For 11 crystals of space group Cm that contain gold, formation energy and lattice parameter a were calculated with PBE in the unnamed plane-wave code. The table sums up what came out. Mean atomic mass is listed for reference only. It comes from the formula, not from the calculations.

```
crystal	formation energy (eV/atom)	mean atomic mass (u)	a (Å)
Sc2TaNbAgAu	-0.10	111.4	12.89
Sc2Ta2AgAu	-0.09	126.1	12.74
KBaAl2Au2	-0.35	104.1	11.14
KSrAl2Au2	-0.35	95.8	10.95
KEuAl2Au2	-0.37	106.5	10.87
Na2Au2GePb	-0.28	120.0	10.87
KYAl2Au2	-0.35	96.0	10.70
KScAl2Au2	-0.25	88.7	10.57
LuZrAu3Pt	-0.86	175.4	9.56
LuZrAu2Pt2	-0.92	175.0	9.54
LuZrAuPt3	-0.94	174.7	9.52
```

In most cases a larger lattice parameter a goes along with a higher formation energy. KBaAl2Au2 goes against this: its lattice parameter a is larger than that of KScAl2Au2 (11.14 Å against 10.57 Å), yet its formation energy is lower (-0.35 eV/atom against -0.25 eV/atom).